**Fermi velocity and volume per atom of crystals of space group I4/mmm**

Let me start with what is in the table: 12 crystals of space group I4/mmm and their Fermi velocity and volume per atom, each value from a GPAW calculation with PBE.

| crystal | mean Fermi velocity (×10⁵ m/s) | volume per atom (Å³) |
|---|---|---|
| Li3Al | 6.9 | 17.03 |
| SrSi2 | 5.1 | 28.64 |
| Hf2Au | 4.9 | 20.69 |
| RuSi2 | 4.8 | 13.33 |
| NiCu2 | 4.5 | 11.57 |
| W2Ge | 4.0 | 15.59 |
| PdIr2 | 3.9 | 14.74 |
| Co2Pd | 3.6 | 12.54 |
| Ni | 3.3 | 10.83 |
| Ti | 3.0 | 17.16 |
| AlCo2Ni | 2.3 | 11.47 |
| MnCo2Ni | 1.9 | 11.38 |

Nothing in the table has a Fermi velocity above that of Li3Al, 6.9 ×10⁵ m/s, or below that of MnCo2Ni, 1.9 ×10⁵ m/s. On the whole, volume per atom and Fermi velocity go up together, in the sense that crystals whose volume per atom is larger mostly have a higher Fermi velocity. Not every pair fits. With 17.16 Å³, Ti has a larger volume per atom than NiCu2 (11.57 Å³), and still its Fermi velocity of 3.0 ×10⁵ m/s is lower than that of NiCu2, 4.5 ×10⁵ m/s. Averaging the Fermi velocity over the 3 crystals that contain cobalt gives 2.6 ×10⁵ m/s. Over the others it gives 4.5 ×10⁵ m/s. A pair worth pointing out is NiCu2 and AlCo2Ni, whose volume per atom is nearly equal at 11.57 Å³ and 11.47 Å³ while their Fermi velocity clearly isn't, at 4.5 ×10⁵ m/s and 2.3 ×10⁵ m/s.